Logged here are 15 crystals that contain tungsten with their density and volume per atom, computed at the PBE level using the unnamed plane-wave code. The mean atomic mass is not a calculated result. It follows directly from the formula.

| crystal | density (g/cm³) | mean atomic mass (u) | volume per atom (Å³) |
|---|---|---|---|
| AlGaWO6 (P-42_1m) | 6.73 | 41.8 | 10.317 |
| Nb3WSi8 (Immm) | 6.55 | 57.3 | 14.513 |
| HfNb2WO8 (C2/m) | 7.75 | 56.3 | 12.079 |
| Nb2W (P-3m1) | 11.82 | 123.2 | 17.303 |
| HfWO5 (Pmn2_1) | 7.20 | 63.2 | 14.582 |
| NbVW2 (P2/m) | 13.36 | 127.9 | 15.899 |
| TaWMo2CN3 (P3m1) | 12.14 | 76.3 | 10.440 |
| NaWH3O (P-1) | 5.70 | 37.6 | 10.970 |
| TaWMo2P4 (Pmm2) | 9.48 | 85.1 | 14.906 |
| AlW2N (P6_3/mmc) | 13.09 | 102.2 | 12.965 |
| NbCrW2AsP (Pm) | 11.17 | 103.1 | 15.326 |
| HfVWC3 (P-3m1) | 11.70 | 74.9 | 10.624 |
| In2WO6 (P4_2/mnm) | 7.37 | 56.6 | 12.749 |
| V3WO8 (Cmmm) | 6.14 | 38.7 | 10.477 |
| HfWO4 (Pmn2_1) | 9.68 | 71.1 | 12.195 |

By and large, the mean atomic mass rises with the volume per atom. Crystals whose volume per atom is larger tend to have a mean atomic mass that is higher. In2WO6 goes against this: its volume per atom is larger than that of TaWMo2CN3 (12.749 Å³ against 10.440 Å³), yet its mean atomic mass is lower (56.6 u against 76.3 u). Taking only the 5 crystals that contain niobium gives a mean volume per atom of 15.024 Å³. The rest of the table gives 12.023 Å³. Of the crystals listed, Nb2W has the largest volume per atom, at 17.303 Å³, whilst AlGaWO6 has the smallest, at 10.317 Å³. Although the volume per atom of AlW2N (12.965 Å³) is close to that of In2WO6 (12.749 Å³), the mean atomic mass is quite different, 102.2 u for AlW2N and 56.6 u for In2WO6.